Crystals of the WC type that contain platinum: calculated density, lattice parameter c and mean nearest-neighbour distance

We compute the density, lattice parameter c and mean nearest-neighbour distance of 7 crystals of the WC type that contain platinum with PBE, using ABINIT, and collect the results in the table below. We derive the mean atomic mass from each formula, independently of the calculations.

```
crystal  density (g/cm³)  c (Å)  mean nearest-neighbour distance (Å)  mean atomic mass (u)
MgPt               11.07   4.23                               2.7322                   110
LiPt               11.99   4.24                               2.6516                   101
CuPt               15.24   4.36                               2.6898                   129
PtRu               16.68   4.43                               2.7338                   148
PtMo               15.59   4.53                               2.7857                   146
CdPt               14.51   4.59                               2.8670                   154
AgPt               15.28   4.85                               2.8013                   151
```

A higher mean atomic mass mostly goes with a larger mean nearest-neighbour distance in this set. The trend does not hold for CuPt and MgPt. Although the mean atomic mass of CuPt is higher (129 u against 110 u), its mean nearest-neighbour distance is smaller (2.6898 Å against 2.7322 Å). The table spans mean nearest-neighbour distance values between 2.6516 Å, for LiPt, and 2.8670 Å, for CdPt.